This table contains 13 crystals of four elements. Their density and volume per atom were not taken from experiment but calculated with PBEsol in VASP. The mean atomic mass is not a calculated result but follows directly from the chemical formula. Whether each of these crystals can actually be made is not established by such calculations, and some are known only on paper.

| crystal | structure | density (g/cm³) | mean atomic mass (u) | volume per atom (Å³) |
|---|---|---|---|---|
| Ta3WMoC5 | Imm2 | 13.74 | 88.3 | 10.7 |
| Ta3Mo3Si2C4 | P3m1 | 10.62 | 77.9 | 12.2 |
| ZrAlWC | P-6m2 | 8.84 | 78.5 | 14.8 |
| Zr2VCN2 | I4mm | 6.79 | 45.6 | 11.2 |
| ScNbGe2Te8 | Cm | 6.49 | 108.7 | 27.8 |
| Zn3Hg3SeS5 | P3m1 | 6.30 | 86.4 | 22.8 |
| Zn5HgTe5Se | P3m1 | 6.14 | 103.7 | 28.1 |
| ScSbTe2Se | Imm2 | 6.09 | 100.2 | 27.3 |
| ScTaGe2O6 | Pmm2 | 5.86 | 46.7 | 13.2 |
| Sr2TiFeO6 | Fm-3m | 5.61 | 37.5 | 11.1 |
| Sr2TiNbSe6 | P-3m1 | 5.45 | 79.0 | 24.1 |
| Ti4AlSnC2 | P-6m2 | 5.32 | 45.1 | 14.1 |
| Ba2HfTiS6 | Fm-3m | 5.03 | 69.3 | 22.9 |

Of all entries, Zn5HgTe5Se has the largest volume per atom, at 28.1 Å³, and Ta3WMoC5 the smallest, at 10.7 Å³. Crystals with a larger volume per atom tend to have a higher mean atomic mass as well. One deviation is found for Ti4AlSnC2 and Ta3WMoC5. The volume per atom is 14.1 Å³ for Ti4AlSnC2 and 10.7 Å³ for Ta3WMoC5, while the mean atomic mass is 45.1 u and 88.3 u, so the mean atomic mass of Ti4AlSnC2 is lower despite its larger volume per atom.